Band gap and formation energy in crystals of space group P-1, calculated values

For 9 crystals of space group P-1, the table gives the band gap and formation energy as calculated with r2SCAN using GPAW. Unlike the other columns, the mean atomic mass follows directly from the formula.

```json
[
  {"crystal": "AlCu", "mean atomic mass (u)": 45.26, "band gap (eV)": 0.0, "formation energy (eV/atom)": -0.24},
  {"crystal": "VCrB2", "mean atomic mass (u)": 31.14, "band gap (eV)": 0.0, "formation energy (eV/atom)": -0.65},
  {"crystal": "TaV3B4", "mean atomic mass (u)": 47.13, "band gap (eV)": 0.0, "formation energy (eV/atom)": -0.85},
  {"crystal": "Sr2ZrHfP4", "mean atomic mass (u)": 71.11, "band gap (eV)": 0.0, "formation energy (eV/atom)": -1.24},
  {"crystal": "Sc3Al2InN6", "mean atomic mass (u)": 32.31, "band gap (eV)": 1.9, "formation energy (eV/atom)": -1.43},
  {"crystal": "AlAuPt2F12", "mean atomic mass (u)": 52.63, "band gap (eV)": 1.2, "formation energy (eV/atom)": -1.92},
  {"crystal": "AlAgPt2F12", "mean atomic mass (u)": 47.06, "band gap (eV)": 1.7, "formation energy (eV/atom)": -2.04},
  {"crystal": "AlCuPt2F12", "mean atomic mass (u)": 44.29, "band gap (eV)": 0.8, "formation energy (eV/atom)": -2.07},
  {"crystal": "CaGe2O5", "mean atomic mass (u)": 33.17, "band gap (eV)": 3.4, "formation energy (eV/atom)": -2.27}
]
```

In most cases, a crystal with a larger band gap has a lower formation energy. One exception is Sc3Al2InN6. It has a larger band gap than AlCuPt2F12, 1.9 eV against 0.8 eV, but a higher formation energy, −1.43 eV/atom against −2.07 eV/atom. The band gap follows no single direction along AlCuPt2F12 0.8 eV, AlAgPt2F12 1.7 eV, AlAuPt2F12 1.2 eV, where only one element changes down its group.